Calculated band gaps of crystals of space group C2/m that contain bromine

For 11 crystals of space group C2/m that contain bromine, band gaps were calculated with LDA in GPAW 26.7.0 and are tabulated below. Structures were relaxed beforehand with rev-vdW-DF2. Mean atomic masses come directly from the formulas, not from the calculations.

| crystal | band gap (eV) | mean atomic mass (u) |
|---|---|---|
| SnPbBr4 | 1.923 | 108 |
| CdSnI2Br2 | 1.589 | 107 |
| AlTlBr4 | 2.377 | 92 |
| CdSnBr4 | 2.052 | 92 |
| GaTlBr2Cl2 | 1.715 | 84 |
| ZrHfBr4Cl2 | 0.000 | 83 |
| MnBr2 | 1.286 | 72 |
| GaInBr2Cl2 | 1.697 | 69 |
| GaAgBr2Cl2 | 0.956 | 68 |
| SiSeBr2 | 0.000 | 67 |
| KGaBr2Cl2 | 1.488 | 57 |

A larger band gap mostly goes with a higher mean atomic mass. This does not hold for KGaBr2Cl2 and ZrHfBr4Cl2. Although KGaBr2Cl2 has the larger band gap (1.488 eV against 0.000 eV), its mean atomic mass of 57 u is lower than the 83 u of ZrHfBr4Cl2.